Below are mean nearest-neighbour distance and maximum zone-centre phonon frequency without LO shift of 16 crystals that contain aluminium, all computed with PET-OMAD-S in UPET.

```
crystal      structure  mean nearest-neighbour distance (Å)  max. phonon at Γ, no LO shift (cm⁻¹)
RbLaAl2As2          Pm                                2.764                                 330.3
CaAlGe           P-6m2                                2.712                                 373.7
GaAlSb2          I-42d                                2.651                                 314.6
Al6Sb5As            Pm                                2.597                                 342.0
Al3Ga2Sb4As        R3m                                2.593                                 344.3
ZnAl4Cu           I422                                2.558                                 304.3
Al2AsP            R-3m                                2.543                                 321.9
AlSb3P4          P-4m2                                2.540                                 413.9
AlPt5P          P4/mmm                                2.520                                 358.1
AlIn3P4           P3m1                                2.475                                 418.4
Y6ScAlN8          R-3m                                2.343                                 604.8
InAlN2          P4/mmm                                2.199                                 655.5
ScAl2B5As8          Cm                                2.173                                 614.7
YAl2N3            Immm                                2.067                                 652.8
Y3Al2BN6          P3m1                                1.916                                1204.9
AlHO2           Pmn2_1                                1.360                                2051.7
```

The mean nearest-neighbour distance is mostly smaller where the maximum zone-centre phonon frequency without LO shift is higher. Against this tendency, the maximum zone-centre phonon frequency without LO shift of CaAlGe exceeds that of Al2AsP (373.7 cm⁻¹ against 321.9 cm⁻¹), while its mean nearest-neighbour distance is larger: 2.712 Å against 2.543 Å.